For 10 tantalum vacancies, the table gives the outward shift of the neighbours, maximum shift of a host atom, defect formation energy and density of states near the Fermi level, as calculated with PBE in VASP 6.6.1.

```
crystal,crystal structure,defect,mean outward shift of neighbours (Å),max. shift of a host atom (Å),defect formation energy (eV),DOS within 0.4 eV of the Fermi level (states/eV per atom)
TaNb2WC2,P3m1,"Ta vacancy, cell of 23 atoms",0.051,0.1,4.83,0.44
TaVO4,Cmmm,"Ta vacancy, cell of 23 atoms",0.224,0.3,4.36,0.24
HfTa4C5,Immm,"Ta vacancy (site 2 of 2), cell of 29 atoms",0.073,0.1,4.66,0.27
TaNbN2,Cm,"Ta vacancy (site 1 of 2), cell of 23 atoms",0.137,0.2,3.09,0.23
TaWCN,Pmm2,"Ta vacancy, cell of 31 atoms",0.096,0.2,5.40,0.21
TiTa2C3,P-3m1,"Ta vacancy, cell of 23 atoms",0.047,0.1,5.20,0.26
ZrTa4C5,R-3m,"Ta vacancy (site 2 of 2), cell of 29 atoms",0.066,0.1,5.48,0.28
TaNbC,P3m1,"Ta vacancy, cell of 26 atoms",0.084,0.1,4.92,0.47
TaC,P6_3mc,"Ta vacancy (site 1 of 2), cell of 31 atoms",0.093,0.1,4.02,0.39
ZrTa3Si2,Pmc2_1,"Ta vacancy (next to 4 Si, 7 Ta and 4 Zr), cell of 23 atoms",-0.001,0.1,3.10,0.57
```

Outward shift of the neighbours and maximum shift of a host atom mostly rise together: a larger outward shift of the neighbours usually means a larger maximum shift of a host atom. Of all entries, the Ta vacancy in TaVO4 has the largest outward shift of the neighbours and the Ta vacancy in ZrTa3Si2 the smallest: 0.224 Å and -0.001 Å. Defect energies are given for neutral defects, with atoms exchanged with the pure elements.